r2SCAN calculations performed in GPAW provide the degrees of spin polarisation near the Fermi level of the 6 crystals that contain strontium collected here. The crystal structures used here had previously been relaxed with PBEsol. The mean atomic mass is included for reference. It is derived from the formula rather than from the calculations.

```
crystal                    degree of spin polarisation (%)  mean atomic mass (u)
Sr2TiVTe6 (P-3m1)                                    44.86                103.96
Ba2SrRuSe6 (R-3)                                     11.80                 93.72
Ba2SrRuS6 (R-3)                                      61.80                 65.57
Ba2SrRuO6 (R-3)                                     100.00                 55.93
SrFeO2 (P4/mmm)                                      62.97                 43.87
SrFeO3 (cubic perovskite)                             1.35                 38.29
```

Among these crystals, Ba2SrRuO6 has the highest degree of spin polarisation near the Fermi level (100.00 %) and SrFeO3 the lowest degree of spin polarisation near the Fermi level (1.35 %). Degree of spin polarisation near the Fermi level and mean atomic mass do not appear to be related in any clear way here. The degree of spin polarisation near the Fermi level decreases steadily along the series Ba2SrRuO6 100.00 %, Ba2SrRuS6 61.80 %, Ba2SrRuSe6 11.80 %, which descends one group of the periodic table.